## Films with (0001) faces: surface energy and mean nearest-neighbour distance

Each row holds one of 11 films with (0001) faces, with its surface energy and mean nearest-neighbour distance as calculated by LDA in VASP.

| crystal | crystal structure | film | surface energy (J/m²) | mean nearest-neighbour distance (Å) |
|---|---|---|---|---|
| Si3N4(0001) | P6_3/m | 4.3 Å | 3.272 | 1.66 |
| Al2O3(0001) | R-3c | 8.6 Å | 2.081 | 1.78 |
| MgSnO3(0001) | R-3 | 4.6 Å | 1.118 | 1.92 |
| Ag3AuS2(0001) | R32 | 5.5 Å | 0.926 | 2.28 |
| Ni(0001) | hcp | 4.0 Å | 2.382 | 2.38 |
| Te(0001) | P3_221 | 4.0 Å | 0.700 | 2.59 |
| Ti(0001) | hcp | 4.6 Å | 2.122 | 2.60 |
| In3Ni2(0001) | P-3m1 | 5.2 Å | 1.242 | 2.63 |
| Ge(0001) | hcp | 7.5 Å | 0.698 | 2.90 |
| Sb(0001) | R-3m | 18.4 Å | 0.361 | 2.91 |
| Bi(0001) | R-3m | 19.2 Å | 0.366 | 3.05 |

At 3.272 J/m², the surface energy of Si3N4(0001) is the highest in the table. Sb(0001) sits at the other end with 0.361 J/m². In most cases, a crystal whose surface energy is higher has a smaller mean nearest-neighbour distance. The tendency does not hold for Ti(0001) and MgSnO3(0001). Although Ti(0001) has a higher surface energy (2.122 J/m², against 1.118 J/m² for MgSnO3(0001)), its mean nearest-neighbour distance of 2.60 Å is larger than the 1.92 Å of MgSnO3(0001). Al2O3(0001) and Ti(0001) have nearly the same surface energy (2.081 J/m² and 2.122 J/m²) but clearly different mean nearest-neighbour distances (1.78 Å and 2.60 Å).